This brief covers 8 crystals of space group P3m1. The minimum direct gap, minimum optical phonon frequency, maximum zone-centre phonon frequency without LO shift and c-axis lattice thermal conductivity at 300 K in the table come from my PBEsol calculations in VASP 6.6.1.

| crystal | minimum direct gap (eV) | min. optical phonon at Γ (cm⁻¹) | max. phonon at Γ, no LO shift (cm⁻¹) | c-axis lattice thermal conductivity at 300 K (W/(m K)) |
|---|---|---|---|---|
| Cd3HgTe4 | 0.2 | 19 | 156 | 2 |
| MgCd2O3 | 0.2 | 38 | 572 | 8 |
| Zn2BeTeSe2 | 1.3 | 51 | 522 | 15 |
| Al2In2AsP3 | 1.3 | 44 | 428 | 19 |
| Al3GaSb4 | 0.4 | 38 | 324 | 20 |
| Al2BSbP2 | 1.4 | 79 | 672 | 34 |
| Al2Ga2AsP3 | 1.3 | 59 | 439 | 34 |
| AlB3N4 | 4.8 | 197 | 1204 | 98 |

For the 5 entries that contain aluminium, the mean minimum direct gap comes to 1.8 eV. For the others it is 0.6 eV. The minimum optical phonon frequency and the minimum direct gap tend to rise together in this table.